# Crystals of space group P-3m1 that contain nitrogen: Fermi velocity and density of states near the Fermi level

This table gives calculated Fermi velocity and density of states near the Fermi level of 9 crystals of space group P-3m1 that contain nitrogen. The calculations were done with r2SCAN in VASP. The calculations start from structures that had already been relaxed with PBEsol. The mean atomic mass is not a calculated result. It follows from the chemical formula.

```
crystal  mean Fermi velocity (×10⁵ m/s)  mean atomic mass (u)  DOS within 0.2 eV of the Fermi level (states/eV per atom)
CrMoN2                             4.67                 43.99                                                        0.6
TiWN2                              4.16                 64.93                                                        0.2
NbMoN2                             6.25                 54.22                                                        0.4
TaMoN2                             6.28                 76.23                                                        0.4
ZrVN2                              3.98                 42.55                                                        0.3
TiMoN2                             3.78                 42.96                                                        0.3
TiNbN2                             3.07                 42.20                                                        0.7
ZrMoN2                             3.76                 53.80                                                        0.3
WMoN2                              7.71                 76.95                                                        0.4
```

Crystals with higher Fermi velocities mostly have higher mean atomic masses as well. Compare ZrVN2 and ZrMoN2. With 3.98 ×10⁵ m/s, the Fermi velocity of ZrVN2 is higher than the 3.76 ×10⁵ m/s of ZrMoN2, yet its mean atomic mass, 42.55 u, is lower than 53.80 u.